### Computed mean nearest-neighbour distance and maximum atomic spin moment of selected films that contain nickel

The table lists the mean nearest-neighbour distance and maximum atomic spin moment of 10 films that contain nickel, calculated with PBE in VASP.

| crystal | crystal structure | film | mean nearest-neighbour distance (Å) | max. spin moment of an atom (μB) |
|---|---|---|---|---|
| Ni5Pd2(110) | – | 9 Å, Pd at the surface | 2.48 | 0.8 |
| Ni3Pt(111) | Cu3Au type | 8.4 Å | 2.54 | 0.8 |
| CoNiCuSn(010) | P2_1/m | 8.6 Å | 2.52 | 1.5 |
| Co2NiIr(110) | Pmmm | 4.2 Å | 2.47 | 1.8 |
| VNi2S2(10-11) | – | 8 Å, V at the surface | 2.24 | 1.8 |
| Fe3Ni(111) | Cu3Au type | 8.3 Å | 2.52 | 2.7 |
| FeNi6(100) | C2/m | 12.4 Å | 2.45 | 2.7 |
| FeNi(101) | P4/mmm | 12.3 Å | 2.49 | 2.8 |
| Fe4Ni(100) | C2/m | 5.8 Å | 2.41 | 2.8 |
| Mn2ZnNi(110) | P4/mmm | 6.2 Å | 2.51 | 3.7 |

No clear relation between the maximum atomic spin moment and the mean nearest-neighbour distance is seen in this table. Of the listed crystals, 4 contain iron. Their mean maximum atomic spin moment is 2.8 μB, against 1.7 μB for the remainder.